The 12 crystals of the Cu3Au type in the table below were calculated with PET-OMat-S in UPET 0.3.1, and for each we give the elastic constant C44, bulk modulus and lattice parameter a.

| crystal | C44 (GPa) | bulk modulus (GPa) | a (Å) |
|---|---|---|---|
| Cu3Ge | 35 | 113.8 | 3.712 |
| CuAg3 | 40 | 95.4 | 4.031 |
| Mg3Pd | 53 | 60.8 | 4.208 |
| Zn3Ni | 65 | 111.0 | 3.745 |
| TaPt3 | 73 | 281.6 | 3.995 |
| Co3Ge | 92 | 168.6 | 3.568 |
| ScPt3 | 107 | 195.4 | 4.004 |
| PdRh3 | 132 | 220.3 | 3.856 |
| Mn3Ni | 143 | 159.7 | 3.561 |
| TaRu3 | 154 | 257.4 | 3.896 |
| NbRu3 | 155 | 249.5 | 3.901 |
| VRu3 | 171 | 259.3 | 3.800 |

Of all the entries, TaPt3 reaches the highest bulk modulus (281.6 GPa), while Mg3Pd has the lowest bulk modulus (60.8 GPa). Broadly, where the bulk modulus is higher, the elastic constant C44 is higher too.

The trend does not hold for TaPt3 and Mn3Ni. Although the bulk modulus of TaPt3 is higher (281.6 GPa versus 159.7 GPa), its elastic constant C44 (73 GPa) is lower than that of Mn3Ni (143 GPa). Along VRu3 259.3 GPa, NbRu3 249.5 GPa, TaRu3 257.4 GPa, in which one element moves down its group, the bulk modulus goes up at some steps and down at others.